Density of states near the Fermi level and maximum shift of a host atom of iron interstitials

The following table gives calculated density of states near the Fermi level and maximum shift of a host atom for 6 iron interstitials. The calculations used PBEsol and were carried out in the unnamed code.

| crystal | crystal structure | defect | DOS within 0.4 eV of the Fermi level (states/eV per atom) | max. shift of a host atom (Å) |
|---|---|---|---|---|
| Ba2NbFeO6 | P4/mmm | Fe interstitial, cell of 31 atoms | 0.330 | 0.5 |
| TiFeO3 | R-3 | Fe interstitial, cell of 41 atoms | 0.386 | 0.4 |
| Ti2MnFeO6 | R3 | Fe interstitial, cell of 41 atoms | 0.386 | 0.4 |
| LaFeSi | P4/nmm | Fe interstitial, cell of 25 atoms | 0.887 | 0.3 |
| ThFe2Si2 | I4/mmm | Fe interstitial, cell of 26 atoms | 0.716 | 0.3 |
| Ga2FeTe4 | P-42m | Fe interstitial, cell of 29 atoms | 0.525 | 0.1 |

The highest density of states near the Fermi level in the table belongs to the Fe interstitial in LaFeSi, and the lowest density of states near the Fermi level belongs to the Fe interstitial in Ba2NbFeO6. In most rows, a larger maximum shift of a host atom is paired with a lower density of states near the Fermi level. Treat this as a tendency, not a rule. A counterexample: the Fe interstitial in LaFeSi (maximum shift of a host atom 0.3 Å, density of states near the Fermi level 0.887 states/eV per atom) and the Fe interstitial in Ga2FeTe4 (maximum shift of a host atom 0.1 Å, density of states near the Fermi level 0.525 states/eV per atom). The maximum shift of a host atom of the Fe interstitial in LaFeSi is larger, yet its density of states near the Fermi level is higher. Group the rows into the 3 crystals that contain oxygen and the rest. The first group has a mean density of states near the Fermi level of 0.367 states/eV per atom, the second a mean of 0.709 states/eV per atom.